The mean nearest-neighbour distance and Fermi velocity of 7 crystals that contain zirconium were computed with GPAW 26.7.0, using PBE, and are shown in the following table. The mean atomic mass is given by the formula of each crystal and was not computed.

| crystal | structure | mean atomic mass (u) | mean nearest-neighbour distance (Å) | mean Fermi velocity (×10⁵ m/s) |
|---|---|---|---|---|
| ZrAs | P6_3/mmc | 83 | 2.707 | 4.28 |
| ZrGa3 | I4/mmm | 75 | 2.771 | 7.18 |
| ZrTiGe2 | R-3m | 71 | 2.639 | 3.70 |
| ZrS | P4/nmm | 62 | 2.615 | 5.27 |
| ZrSi | Cmmm | 60 | 2.741 | 4.29 |
| Zr2SN | P4/mmm | 57 | 2.464 | 7.81 |
| ZrAlN2 | P-3m1 | 37 | 2.153 | 6.89 |

The largest mean nearest-neighbour distance in the table belongs to ZrGa3, at 2.771 Å. The smallest belongs to ZrAlN2, at 2.153 Å. If one sorts the crystals by mean nearest-neighbour distance, the mean atomic mass mostly increases along with it: a larger mean nearest-neighbour distance tends to come with a higher mean atomic mass. One exception is ZrSi. Its mean nearest-neighbour distance is larger than that of ZrTiGe2 (2.741 Å against 2.639 Å), and still its mean atomic mass, at 60 u, is lower than that of ZrTiGe2, at 71 u.